### Volume per atom and density across crystals of space group Fm-3m

Unnamed-code calculations at the PBE level gave the volume per atom and density of the 14 crystals of space group Fm-3m listed here.

```
crystal,volume per atom (Å³),density (g/cm³)
TiOs3,14.82,17.3
W3Mo,16.04,16.8
Ta3Cr,16.63,14.8
Cu,14.33,7.4
HfBi2I6,41.17,6.1
TaAg2Br6,30.39,5.3
NaBe6Hg,11.81,4.9
Cs2AgBiBr6,37.81,4.7
Sc3Cr,19.86,3.9
LiY3,29.66,3.8
Rb3Sn,50.55,3.1
Na2GaOsC6N6,17.91,2.7
Be2C,6.76,2.5
Rb2ZnPdC6N6,21.78,2.4
```

Density and volume per atom show no clear relation in this table. For mass in u and volume per atom in Å³, density in g/cm³ is 1.6605 times the mean atomic mass divided by the volume per atom.

Mean density: 2.5 g/cm³ for the 3 crystals that contain carbon, 8.0 g/cm³ for the rest. The density ranges from 2.4 g/cm³ for Rb2ZnPdC6N6 to 17.3 g/cm³ for TiOs3. Calculations of this kind do not show whether all of these crystals can be made, and some exist only on paper.